These 9 crystals of three elements are listed with their minimum direct gap, formation energy and mean nearest-neighbour distance, which we calculated with LDA in GPAW 26.7.0.

| crystal | minimum direct gap (eV) | formation energy (eV/atom) | mean nearest-neighbour distance (Å) |
|---|---|---|---|
| ZnGeN2 (Pna2_1) | 2.0 | −0.488 | 1.888 |
| MgPb2Se3 (P-3m1) | 0.3 | −0.742 | 2.875 |
| CaMg2P2 (P-3m1) | 2.4 | −1.019 | 2.614 |
| Al3GaSb4 (I-42m) | 1.0 | −0.151 | 2.631 |
| Cd3SeS2 (P3m1) | 0.6 | −0.635 | 2.505 |
| LaScO3 (P3m1) | 3.8 | −3.677 | 2.159 |
| Li6MgCl8 (Fm-3m) | 6.1 | −2.044 | 2.476 |
| SrAs2O6 (P-31m) | 4.0 | −2.086 | 1.912 |
| Ga2AsP (R3m) | 1.0 | −0.343 | 2.375 |

A larger minimum direct gap usually comes with a lower formation energy here, with some exceptions. Compare Al3GaSb4 and MgPb2Se3. The minimum direct gap of Al3GaSb4 is larger (1.0 eV against 0.3 eV), but its formation energy is higher (−0.151 eV/atom against −0.742 eV/atom). The highest formation energy belongs to Al3GaSb4, at −0.151 eV/atom, and the lowest formation energy to LaScO3, at −3.677 eV/atom.